# Computed density of states near the Fermi level, Fermi velocity and density across crystals that contain copper

This table gathers calculated values of density of states near the Fermi level, Fermi velocity and density for 18 crystals that contain copper. The calculations used AM05 and were run in SIESTA.

\begin{tabular}{lrrr}
\hline
crystal & DOS within 0.2 eV of the Fermi level (states/eV per atom) & mean Fermi velocity (×10⁵ m/s) & density (g/cm³) \\
\hline
Ti2AlCu (P4mm) & 0.8 & 2.6 & 5.190 \\
HfCu (CsCl type) & 1.4 & 2.7 & 12.433 \\
TiCu (WC type) & 1.1 & 3.0 & 6.730 \\
NiCu (R-3m) & 0.9 & 3.5 & 9.493 \\
Hf2Cu (I4/mmm) & 0.5 & 4.2 & 13.018 \\
CuPbO2 (P4/mmm) & 0.4 & 4.3 & 9.348 \\
Cu2SeS (P-6m2) & 0.7 & 4.7 & 6.326 \\
NiCu2Ag (P4/mmm) & 0.5 & 4.8 & 9.922 \\
ZrCu (P4/nmm) & 0.6 & 5.0 & 7.676 \\
NiCu3 (Cmmm) & 0.5 & 5.5 & 9.420 \\
CdCuO2 (P4/mmm) & 0.2 & 5.8 & 7.627 \\
Ni2CuSn (Heusler) & 0.5 & 6.1 & 9.659 \\
MgCu2Ge (Heusler) & 0.2 & 7.4 & 6.595 \\
Al2CuRh (Heusler) & 0.4 & 8.5 & 6.950 \\
Li2CuGe (F-43m) & 0.3 & 9.5 & 4.832 \\
CuAu2Sn (Heusler) & 0.3 & 9.5 & 13.711 \\
Cu2AgGe (Heusler) & 0.2 & 10.4 & 9.149 \\
In2Cu (antifluorite) & 0.3 & 12.8 & 7.863 \\
\hline
\end{tabular}

In this set, the density spans 4.832 g/cm³ (Li2CuGe) to 13.711 g/cm³ (CuAu2Sn). No clear trend links the density of states near the Fermi level to the density within this table.